**Table of electron affinity and ionisation energy for sheets that contain antimony**

Table below has 9 sheets that contain antimony. Columns: electron affinity and ionisation energy. All values calculated with LDA in PySCF 2.15.1. Structures were relaxed beforehand with a different method, rev-vdW-DF2.

| crystal | form | electron affinity (eV) | ionisation energy (eV) |
|---|---|---|---|
| GeSb2Te4 | single layer | 3.6 | 4.278 |
| Ge2Bi3SbTe8 | 2 layers | 4.5 | 4.978 |
| GeSnSb4Te8 | 2 layers | 4.5 | 4.852 |
| SnSb2Te4 | turned 180°, Te over Te | 4.5 | 5.099 |
| Sb4Te3Se3 | single layer | 4.6 | 5.069 |
| SnBiSbTe4 | 2 layers | 4.6 | 5.045 |
| PbSb2Te4 | 2 layers | 4.6 | 5.024 |
| Ge2Sb2Se5 | 2 layers | 4.9 | 5.082 |
| Ge2Sb2S5 | single layer | 5.0 | 5.595 |

Sorting by ionisation energy roughly sorts by electron affinity too. A higher ionisation energy mostly goes with a larger electron affinity. Not all pairs follow. For SnSb2Te4, ionisation energy is 5.099 eV and electron affinity is 4.5 eV. For SnBiSbTe4, ionisation energy is 5.045 eV and electron affinity is 4.6 eV. So the higher ionisation energy comes with the smaller electron affinity here. Largest value of ionisation energy is for Ge2Sb2S5 (5.595 eV). Smallest is for GeSb2Te4 (4.278 eV).